Point defects in crystals that contain silver: gap between filled and empty levels and distance to the site's neighbours

Calculated here with PBEsol in the unnamed code: gap between filled and empty levels and distance to the site's neighbours of 9 point defects in crystals that contain silver, one row per crystal.

```
crystal     crystal structure                      defect  gap between filled and empty levels (eV)  mean distance to neighbours (Å)
Cs4AgAu3O4               Fmm2  Co-doped, cell of 36 atoms                                       0.3                             1.76
TlAg2I3                  Cmcm  Se-doped, cell of 24 atoms                                       0.2                             2.53
AlAg2BS4                  I-4  Ga-doped, cell of 40 atoms                                       1.9                             2.26
Zn2GaAgSe4              I-42m   P-doped, cell of 32 atoms                                       0.0                             2.33
Ag2O3                    Fdd2                      25% In                                       0.5                             2.20
Ag3AsS4                Pmn2_1  Ge-doped, cell of 32 atoms                                       0.0                             2.24
AlAgO2                 Pna2_1  Ge-doped, cell of 32 atoms                                       0.0                             1.77
CsAg3S2                  C2/m                    12.5% Cl                                       0.0                             2.92
Cu2AgPS4               Pmn2_1  Se-doped, cell of 32 atoms                                       1.0                             2.39
```

Knowing the gap between filled and empty levels of a crystal here says little about its distance to the site's neighbours.